## Effective electron mass, formation energy and mean nearest-neighbour distance computed for crystals that contain silicon

Calculated quantities: effective electron mass, formation energy and mean nearest-neighbour distance. Set: 12 crystals that contain silicon. Method: r2SCAN+rVV10. Program: unnamed code.

| crystal | structure | electron mass (mₑ) | formation energy (eV/atom) | mean nearest-neighbour distance (Å) |
|---|---|---|---|---|
| TiSiO4 | P6_3mc | 2.915 | −3.094 | 1.65 |
| HfSi5C6 | P3m1 | 1.047 | −0.250 | 1.91 |
| SiPS3 | Pc | 0.695 | −0.258 | 2.09 |
| HfSiO4 | P6_3mc | 0.644 | −3.219 | 1.67 |
| PdSiS3 | C2/m | 0.547 | −0.695 | 2.18 |
| Mg2SiGeAs4 | I-4 | 0.528 | −0.377 | 2.43 |
| SiGeS4 | P-4m2 | 0.427 | −0.606 | 2.19 |
| HfSiSn2O8 | P2 | 0.344 | −2.573 | 1.89 |
| MgSiAsP | I2_12_12_1 | 0.341 | −0.459 | 2.35 |
| SiPbP2 | R3m | 0.326 | 0.012 | 2.34 |
| Zn2SiSnO6 | R3 | 0.282 | −2.079 | 1.87 |
| ZnSiN2 | R3m | 0.253 | −0.693 | 1.77 |

The highest formation energy in the table belongs to SiPbP2 (0.012 eV/atom), the lowest to HfSiO4 (−3.219 eV/atom). Crystals with a larger mean nearest-neighbour distance mostly have a higher formation energy as well. Compare SiGeS4 (mean nearest-neighbour distance 2.19 Å, formation energy −0.606 eV/atom) with HfSi5C6 (mean nearest-neighbour distance 1.91 Å, formation energy −0.250 eV/atom). Here the crystal with the larger mean nearest-neighbour distance has the lower formation energy. Another exception occurs for Mg2SiGeAs4 relative to SiPbP2. Mean nearest-neighbour distance: 2.43 Å for Mg2SiGeAs4, 2.34 Å for SiPbP2, so the mean nearest-neighbour distance of Mg2SiGeAs4 is larger. Formation energy: −0.377 eV/atom for Mg2SiGeAs4, 0.012 eV/atom for SiPbP2, so the formation energy of Mg2SiGeAs4 is lower. HfSi5C6 and HfSiSn2O8 have nearly the same mean nearest-neighbour distance (1.91 Å and 1.89 Å) but clearly different formation energies (−0.250 eV/atom and −2.573 eV/atom).